# Lithium vacancies: maximum gap near the Fermi level and maximum atomic spin moment

The maximum gap near the Fermi level and maximum atomic spin moment shown below were computed for 12 lithium vacancies using PBE in VASP 6.6.1.

| crystal | crystal structure | defect | max. gap near the Fermi level (eV) | max. spin moment of an atom (μB) |
|---|---|---|---|---|
| Li2Mn3CdO8 | R-3m | Li vacancy, cell of 27 atoms | 0.821 | 2.79 |
| Li2MgMn3O8 | R-3m | Li vacancy, cell of 27 atoms | 0.796 | 2.75 |
| Li4SiGeS6 | Cm | Li vacancy (site 1 of 2), cell of 35 atoms | 2.164 | 0.24 |
| K4Li2AsP | Amm2 | Li vacancy, −3% biaxial strain in the (001) plane, cell of 31 atoms | 0.391 | 0.18 |
| Li2TaNbO6 | Amm2 | Li vacancy, cell of 29 atoms | 3.411 | 0.16 |
| LiH2N | I-4 | Li vacancy (4-fold site), cell of 31 atoms | 3.081 | 0.16 |
| Li3Zn2SbO6 | C2/m | Li vacancy (site 1 of 2), cell of 35 atoms | 2.463 | 0.10 |
| Li3SbTe4 | P-43m | Li vacancy, cell of 31 atoms | 0.627 | 0.09 |
| LiF | I4/mmm | Li vacancy, +0.5% biaxial strain in the (001) plane, cell of 31 atoms | 8.864 | 0.08 |
| LiC | Immm | Li vacancy, cell of 31 atoms | 3.317 | 0.08 |
| NaLiTa2O6 | R3 | Li vacancy, cell of 39 atoms | 3.116 | 0.07 |
| LiTaO3 | R-3 | Li vacancy, cell of 39 atoms | 4.377 | 0.06 |

- On the whole, the maximum atomic spin moment is smaller where the maximum gap near the Fermi level is larger, although the trend is not strict.
- Among the departures from this tendency is the Li vacancy in Li2Mn3CdO8. Its maximum gap near the Fermi level of 0.821 eV exceeds the 0.391 eV of the Li vacancy in K4Li2AsP, whereas its maximum atomic spin moment (2.79 μB) is larger than the 0.18 μB found for the Li vacancy in K4Li2AsP.
- The largest maximum gap near the Fermi level in the table belongs to the Li vacancy in LiF (8.864 eV), and the smallest to the Li vacancy in K4Li2AsP (0.391 eV).